# Table: ionisation energy and minimum direct gap of films with (11-20) faces

Below are 7 films with (11-20) faces with their ionisation energy and minimum direct gap. All values were calculated with LDA in Quantum ESPRESSO.

```
crystal	crystal structure	film	ionisation energy (eV)	minimum direct gap (eV)
Na2YScF8(11-20)	–	8 Å, Sc at the surface	8.500	6.450
AlGa4P5(11-20)	R3m	3.8 Å	5.819	1.993
MgZnO2(11-20)	R3m	6.4 Å	5.809	1.968
HgCdTe2(11-20)	P3m1	4.5 Å	5.497	1.855
Cd2TeSe(11-20)	P3m1	6.6 Å	5.774	1.635
GaBP2(11-20)	R3m	5.2 Å	4.683	0.821
SrAgAs(11-20)	P6_3/mmc	8.9 Å	3.900	0.204
```

- On the whole, crystals with a higher ionisation energy also have a larger minimum direct gap, though not without exceptions.
- The trend breaks down for Cd2TeSe(11-20) and HgCdTe2(11-20). Although Cd2TeSe(11-20) has the higher ionisation energy of the two (5.774 eV and 5.497 eV), its minimum direct gap is smaller than that of HgCdTe2(11-20) (1.635 eV and 1.855 eV).
- The minimum direct gap is largest for Na2YScF8(11-20), at 6.450 eV, and smallest for SrAgAs(11-20), at 0.204 eV.